### Crystals of space group P3 that contain germanium, with lattice parameter a and band gap

Calculated lattice parameter a and band gap are tabulated for 15 crystals of space group P3 that contain germanium. Calculations were done with PBE in VASP 6.6.1.

| crystal | a (Å) | band gap (eV) |
|---|---|---|
| Ge7Pb5 | 7.656 | 0.00 |
| Si2GeSnTe8 | 7.077 | 0.00 |
| Pd6SiGe2 | 6.683 | 0.00 |
| Si2GeSnSe8 | 6.523 | 0.00 |
| Si2GeSnS8 | 6.174 | 0.71 |
| GeSn3O8 | 5.599 | 2.05 |
| SiGeSn2O8 | 5.433 | 2.53 |
| RbKAl2Ge2O8 | 5.367 | 3.73 |
| SiGe2PbO8 | 5.313 | 1.68 |
| Si2GePbO8 | 5.276 | 1.74 |
| WSi2GeO8 | 5.238 | 0.00 |
| SiGe3O8 | 5.172 | 3.48 |
| SiGeO4 | 5.150 | 3.69 |
| Si3GeO8 | 5.124 | 4.56 |
| Si2GeCO8 | 4.811 | 4.04 |

With almost equal lattice parameter a, 5.238 Å for WSi2GeO8 and 5.150 Å for SiGeO4, the two still differ clearly in band gap (0.00 eV and 3.69 eV). A larger lattice parameter a mostly goes with a smaller band gap here. Compare GeSn3O8 (lattice parameter a 5.599 Å, band gap 2.05 eV) with WSi2GeO8 (lattice parameter a 5.238 Å, band gap 0.00 eV). GeSn3O8 has the larger lattice parameter a, yet the larger band gap.